Crystals that contain germanium: minimum direct gaps

We calculated the minimum direct gaps of 10 crystals that contain germanium. The method was TPSS. The calculations ran in VASP. The structures used here come from an earlier relaxation with PBEsol. The mean atomic mass is not a result of the calculations. It follows from the formula.

| crystal | structure | minimum direct gap (eV) | mean atomic mass (u) |
|---|---|---|---|
| GeF2 | P2_12_12_1 | 4.48 | 36.9 |
| Si2GeN4 | P2_1/m | 3.96 | 26.4 |
| Ti3GeO8 | Cm | 2.73 | 28.7 |
| GeTeO4 | Cmmm | 1.70 | 44.0 |
| MgHgGeSnO6 | R3 | 1.41 | 51.2 |
| SiGeSn2O8 | Pmmm | 1.26 | 38.8 |
| Sr6GeCO2 | Imm2 | 0.83 | 64.2 |
| Si2Ge2Sn | Cm | 0.54 | 64.0 |
| Ge4SnTe4Se | R3m | 0.50 | 99.9 |
| Ge2Bi2Te3Se2 | Cm | 0.41 | 122.7 |

GeF2 has the largest minimum direct gap, with 4.48 eV. Ge2Bi2Te3Se2 has the smallest, with 0.41 eV. The minimum direct gap and the mean atomic mass tend to move in opposite directions. There may be exceptions. The tendency does not hold for GeF2 and Si2GeN4. The minimum direct gap of GeF2 is 4.48 eV, that of Si2GeN4 is 3.96 eV. The mean atomic mass of GeF2 is 36.9 u, that of Si2GeN4 is 26.4 u, so it is higher for GeF2. 4 crystals in the table contain tin. Their mean minimum direct gap is 0.93 eV. The mean for the others is 2.35 eV.